For 10 films with (11-20) faces, the minimum direct gap, electron affinity and ionisation energy were calculated with PBE using GPAW, and the results are collected in the following table. Relaxed structures were taken from a prior step with PBEsol.

\begin{tabular}{lrrrrr}
\hline
crystal & crystal structure & film & minimum direct gap (eV) & electron affinity (eV) & ionisation energy (eV) \\
\hline
AlGaSbAs(11-20) & P3m1 & 8.4 Å & 1.258 & 3.86 & 5.1 \\
Si2GeC(11-20) & R3m & 3.5 Å & 1.083 & 4.13 & 5.0 \\
Zn2CdHgS4(11-20) & P3m1 & 9.8 Å & 1.625 & 4.17 & 5.8 \\
Si5Sn(11-20) & P3m1 & 5.9 Å, H-capped & 1.552 & 3.20 & 4.8 \\
TiSiC2(11-20) & P3m1 & 9.7 Å & 0.947 & 3.29 & 4.2 \\
AlGa2As2P(11-20) & P3m1 & 4.0 Å & 1.923 & 3.68 & 5.5 \\
AlGaAsN(11-20) & R3m & 3.5 Å & 2.235 & 3.10 & 5.3 \\
CdGeAsP(11-20) & R3m & 8.2 Å & 0.628 & 4.59 & 5.1 \\
HgZnTe2(11-20) & R3m & 4.4 Å & 1.931 & 3.30 & 5.1 \\
In3SbAs2(11-20) & P3m1 & 6.6 Å & 0.605 & 4.32 & 4.7 \\
\hline
\end{tabular}

The minimum direct gap spans from 0.605 eV for In3SbAs2(11-20) up to 2.235 eV for AlGaAsN(11-20). In most cases, a crystal with a higher ionisation energy also has a larger minimum direct gap. An exception to the tendency is found in CdGeAsP(11-20) and Si5Sn(11-20), where the ionisation energy is higher for CdGeAsP(11-20) (5.1 eV versus 4.8 eV) while the minimum direct gap of CdGeAsP(11-20) is smaller (0.628 eV versus 1.552 eV). The 3 crystals that contain gallium have a mean minimum direct gap of 1.805 eV, the others one of 1.196 eV.